Calculated band gap and effective hole mass of crystals that contain cadmium

Using SIESTA 5.4.2 at the vdW-DF level, I obtained the band gap and effective hole mass for 7 crystals that contain cadmium, as tabulated below. The geometries come from an earlier relaxation with PBE, not from the method used for the properties. The mean atomic mass in the table is not a result of the calculations but follows directly from each formula.

```
crystal	structure	band gap (eV)	hole mass (mₑ)	mean atomic mass (u)
MgZn2CdSe4	P-42m	1.49	0.309	73
MgZn2CdSe2S2	Cmm2	1.69	0.391	61
MgZn2CdSe2S2	P-42m	1.72	0.408	61
MgZn2CdS4	P-42m	2.25	0.460	49
Mg9ZnCd2O12	C2/m	2.67	1.080	29
Mg9Zn2CdO12	C2/m	3.04	1.127	27
MgCdGe2O6	R3	2.34	2.408	38
```

- In terms of effective hole mass, MgCdGe2O6 (2.408 mₑ) and MgZn2CdSe4 (0.309 mₑ) mark the two ends of the set.
- I observe a tendency for the effective hole mass to increase along with the band gap, with some exceptions.
- An exception is found for Mg9ZnCd2O12 and MgCdGe2O6: the band gap of Mg9ZnCd2O12 is larger (2.67 eV against 2.34 eV), yet its effective hole mass is smaller (1.080 mₑ against 2.408 mₑ).